### Comparing elastic constant C12 and band gap in crystals that contain iodine

We calculated the elastic constant C12 and band gap of 12 crystals that contain iodine with PBE, using SIESTA. The results are shown in the table below. The mean atomic mass is not a result of the calculations. It follows directly from the chemical formula.

```
crystal               C12 (GPa)  band gap (eV)  mean atomic mass (u)
Cs3Rb2I3Br2 (I4/mmm)         15          3.817                111.02
KTlI2 (P-3m1)                14          3.065                124.32
Cs5ICl4 (P4/mmm)              8          4.271                 93.33
Ti4P2IBr (P-6m2)             60          0.000                 57.53
Rb5ICl4 (P4/mmm)             10          4.036                 69.60
Li3AuI4 (I4/mmm)             15          0.000                 90.67
K5ICl4 (P4/mmm)              12          3.965                 46.42
La2Ir2I (P6_3/mmc)           90          0.000                157.83
BaI2 (fluorite)              11          3.950                130.38
Cs4In3TlI8 (P-3m1)           10          2.523                130.98
Ti2PI (P-6m2)                60          0.000                 63.40
Cs4InTl3I8 (P-3m1)           10          2.668                142.18
```

There is a tendency in the table: where the band gap is larger, the elastic constant C12 is usually lower. It is a tendency, not a strict law, so some crystals may not follow it. We can see an exception when we compare Cs3Rb2I3Br2 with Cs4In3TlI8. Cs3Rb2I3Br2 has the larger band gap (3.817 eV against 2.523 eV), and yet its elastic constant C12 of 15 GPa is higher than the 10 GPa of Cs4In3TlI8. Consider the series K5ICl4 12 GPa, Rb5ICl4 10 GPa, Cs5ICl4 8 GPa. Only one element changes here, each time to the next one down the same group, and the elastic constant C12 goes down at each step. The elastic constant C12 spans a range from 8 GPa for Cs5ICl4 up to 90 GPa for La2Ir2I. These are the lowest and highest values in the table. We should add that whether every one of these crystals can be made is not something these calculations reveal. Some of them are only on paper.